Calculated ionisation energy, minimum direct gap and electron affinity for films that contain arsenic

This memo reports ionisation energy, minimum direct gap and electron affinity for 18 films that contain arsenic. All values come from HSE06@PBE calculations in GPAW 26.7.0. We relax all structures with r2SCAN before these calculations.

```
crystal           crystal structure                    film  ionisation energy (eV)  minimum direct gap (eV)  electron affinity (eV)
Sr3As4(010)                    Fdd2                  13.3 Å                     3.7                      1.3                   2.496
YAsO4(001)                   I4_1/a                  11.1 Å                     8.7                      5.8                   2.873
Ga2InAsP2(010)                   Cm                   4.0 Å                     5.8                      2.6                   3.358
Al2Ga2AsP3(010)                  Cm                   3.9 Å                     6.2                      2.9                   3.429
MgBe2As2(11-20)               P-3m1                  15.1 Å                     4.7                      1.2                   3.494
Ga3AlAs4(11-20)                P3m1                  10.0 Å                     5.6                      2.1                   3.627
Ga6SbAs5(10-10)                P31m                  12.1 Å                     5.2                      1.6                   3.641
AlGaInAs3(11-20)               P3m1                   8.2 Å                     5.5                      1.9                   3.690
AlGa2As3(100)                  Imm2                   8.0 Å                     5.5                      2.0                   3.731
Al2SbAs(110)                      –  9 Å, As at the surface                     5.3                      1.6                   3.796
Ga2AsP(11-20)                   R3m                  11.8 Å                     5.5                      2.1                   3.819
BaCd2As2(10-11)               P-3m1                  10.4 Å                     4.7                      0.9                   3.820
GaAlAs2(100)                 Pmn2_1                  12.2 Å                     5.5                      1.6                   3.894
Ga3InAs2P2(010)                  Cm                  10.0 Å                     5.5                      1.8                   3.953
In3AsP2(010)                   Imm2                   6.3 Å                     5.4                      1.5                   4.353
BAs(110)                zinc blende                  22.0 Å                     5.4                      2.2                   4.372
BeSiAs2(110)                  I-42d                   7.5 Å                     5.6                      1.7                   4.415
AlGa4As5(11-20)                 R3m                   6.0 Å                     5.5                      1.2                   4.588
```

Crystals with a higher ionisation energy mostly have a larger minimum direct gap as well. BeSiAs2(110) and BAs(110) go the other way. BeSiAs2(110) has the higher ionisation energy, 5.6 eV against 5.4 eV, and still its minimum direct gap is smaller, 1.7 eV against 2.2 eV. The minimum direct gap ranges from 0.9 eV for BaCd2As2(10-11) up to 5.8 eV for YAsO4(001).